Below are the elastic constant C33, elastic constant C12, maximum zone-centre phonon frequency without LO shift and minimum optical phonon frequency of 9 crystals that contain germanium. They come from PBE calculations in CP2K.

```
crystal     structure  C33 (GPa)  C12 (GPa)  max. phonon at Γ, no LO shift (cm⁻¹)  min. optical phonon at Γ (cm⁻¹)
SiGeS4            I-4         45      -1.34                                 509.4                           102.04
BaCaZn2Ge2      P-6m2         66      30.36                                 198.5                            61.13
Ge4Se3S        P4/mmm        162      51.46                                 187.0                          -127.04
Ge3Se2S        I4/mmm        158      52.36                                 168.3                          -121.55
Ge2SeS         P4/mmm        165      52.70                                 124.8                          -135.33
HfGeO4          I-4m2        232      89.29                                 701.9                           131.28
Pd2SiGe        P4/mmm        161     116.51                                 181.7                            13.61
PdIrGe         P4/nmm        250     120.20                                 268.9                            32.13
Zn2GePbO6          R3        214     125.64                                 588.6                           101.42
```

The elastic constant C12 largely follows the elastic constant C33. Crystals with a higher elastic constant C33 mostly show a higher elastic constant C12. An exception is Ge2SeS. Its elastic constant C33 of 165 GPa is higher than the 161 GPa of Pd2SiGe. Its elastic constant C12 of 52.70 GPa is lower than the 116.51 GPa of Pd2SiGe. Ge4Se3S and Pd2SiGe have nearly the same elastic constant C33, 162 GPa and 161 GPa. Their elastic constants C12 differ clearly: 51.46 GPa and 116.51 GPa. PdIrGe has the highest elastic constant C33, 250 GPa. SiGeS4 has the lowest elastic constant C33, 45 GPa.

The table lists phonon frequencies. A negative value stands for an imaginary frequency. Such a mode shows that the structure is unstable in this form.